We report the band gaps of 8 crystals that contain oxygen, calculated at the SCAN level with VASP. Before the present calculations, each structure was relaxed with PBEsol. The mean atomic mass is not a calculated result but follows from the formula.

\begin{tabular}{lrr}
\hline
crystal & mean atomic mass (u) & band gap (eV) \\
\hline
K2NbSbO6 (P4/mmm) & 38.9 & 1.0 \\
Ba2HfTiO6 (Fm-3m) & 59.7 & 2.8 \\
ZrTi2Pb3O9 (Pm) & 63.5 & 2.4 \\
ScTaO4 (I4\_1md) & 48.3 & 3.7 \\
MoTe3O12 (Im-3m) & 41.9 & 0.8 \\
GaFe3O6 (R3) & 33.3 & 0.0 \\
V2GeO (Cmmm) & 47.6 & 0.0 \\
Zr2NbGeO8 (Pmm2) & 39.7 & 0.0 \\
\hline
\end{tabular}

A larger band gap mostly goes with a higher mean atomic mass, though not in every case. This does not hold for K2NbSbO6 and V2GeO: K2NbSbO6 has the larger band gap (1.0 eV against 0.0 eV), but its mean atomic mass is lower (38.9 u against 47.6 u). An additional deviation involves ScTaO4 and ZrTi2Pb3O9. Despite a larger band gap of 3.7 eV against 2.4 eV for ZrTi2Pb3O9, ScTaO4 has a mean atomic mass of 48.3 u, which is lower than the value of 63.5 u for ZrTi2Pb3O9.